Using UPET 0.3.1 with PET-MAD-S 1.6, defect formation energy, maximum shift of a host atom and outward shift of the neighbours were calculated for 12 indium vacancies in crystals that contain phosphorus. The table gives the results.

| crystal | crystal structure | defect | defect formation energy (eV) | max. shift of a host atom (Å) | mean outward shift of neighbours (Å) |
|---|---|---|---|---|---|
| AlIn2SbP2 | P-3m1 | In vacancy, cell of 23 atoms | 0.9 | 0.42 | 0.1 |
| In3AsP2 | P-3m1 | In vacancy (next to 3 As and 3 P), cell of 23 atoms | 2.5 | 0.11 | 0.1 |
| InP | rock salt | In vacancy, cell of 31 atoms | 2.7 | 0.14 | 0.1 |
| AlIn2P3 | P-3m1 | In vacancy, cell of 23 atoms | 2.8 | 0.10 | 0.1 |
| In4SbAs2P | Amm2 | In vacancy (next to 2 As and 2 P), cell of 31 atoms | 3.7 | 0.22 | −0.1 |
| AlIn4As4P | Cm | In vacancy (site 1 of 4), cell of 29 atoms | 3.9 | 0.33 | −0.3 |
| In6As5P | Cm | In vacancy (site 5 of 6), cell of 35 atoms | 3.9 | 0.31 | −0.3 |
| In2AsP | Cm | In vacancy (site 3 of 6), cell of 23 atoms | 4.0 | 0.29 | −0.2 |
| In6SbAs4P | Pm | In vacancy (next to 2 As and 2 P), cell of 23 atoms | 4.1 | 0.28 | −0.2 |
| AlGa4In3P8 | Pm | In vacancy (site 1 of 3), cell of 31 atoms | 4.2 | 0.35 | −0.1 |
| In4AsP3 | P3m1 | In vacancy (site 4 of 4), cell of 31 atoms | 4.3 | 0.29 | −0.2 |
| AlGaIn4P6 | Cm | In vacancy (site 2 of 4), cell of 35 atoms | 4.5 | 1.13 | −0.4 |

Of all entries, the In vacancy in AlGaIn4P6 has the highest defect formation energy (4.5 eV) and the In vacancy in AlIn2SbP2 the lowest (0.9 eV). A larger outward shift of the neighbours tends to come with a lower defect formation energy in this set. Compare the In vacancy in AlGa4In3P8 with the In vacancy in AlIn4As4P. The outward shift of the neighbours of the In vacancy in AlGa4In3P8 is −0.1 Å, that of the In vacancy in AlIn4As4P −0.3 Å, and yet the defect formation energy of the In vacancy in AlGa4In3P8 (4.2 eV) is higher than that of the In vacancy in AlIn4As4P (3.9 eV). The In vacancy in In6SbAs4P is a further exception: its outward shift of the neighbours of −0.2 Å is larger than the −0.3 Å of the In vacancy in In6As5P, yet its defect formation energy, 4.1 eV, is higher than that of the In vacancy in In6As5P (3.9 eV). Energies below refer to neutral defects and to atoms exchanged with the pure elements.